Calculated change in volume per atom and distance to the site's neighbours of lanthanum-doped crystals

The table below lists the change in volume per atom and distance to the site's neighbours of 13 lanthanum-doped crystals, all calculated with PET-MAD-S 1.6 in UPET.

```
crystal    crystal structure                      defect  change in volume (%)  mean distance to neighbours (Å)
WN                   WC type  La-doped, cell of 36 atoms                  5.55                            2.439
YAuO2               P6_3/mmc  La-doped, cell of 32 atoms                  2.08                            2.402
YB6                    Pm-3m  La-doped, cell of 28 atoms                  1.81                            3.015
YSb                rock salt  La-doped, cell of 32 atoms                  1.18                            3.173
Y5Ir3                 P4/ncc  La-doped, cell of 32 atoms                  0.58                            3.161
Y                        fcc  La-doped, cell of 27 atoms                  0.51                            3.640
SrTiO3      cubic perovskite  La-doped, cell of 40 atoms                  0.25                            2.720
Sr2TiNbO6               I4/m  La-doped, cell of 30 atoms                  0.20                            2.787
SrSi2               I4_1/amd  La-doped, cell of 30 atoms                 -0.84                            3.289
SrGa2                 P6/mmm  La-doped, cell of 24 atoms                 -1.11                            3.381
Ba3P4                   Fdd2  La-doped, cell of 28 atoms                 -1.97                            3.161
BaAlSi                 P-6m2  La-doped, cell of 24 atoms                 -2.30                            3.482
BaZn2                   Imma  La-doped, cell of 24 atoms                -10.23                            3.653
```

A larger change in volume per atom tends to go with a smaller distance to the site's neighbours in this table. The trend is not without exceptions. The change in volume per atom of La-doped Y is larger than that of La-doped Ba3P4, 0.51 % compared with -1.97 %, but the distance to the site's neighbours of La-doped Y is larger: 3.640 Å against 3.161 Å.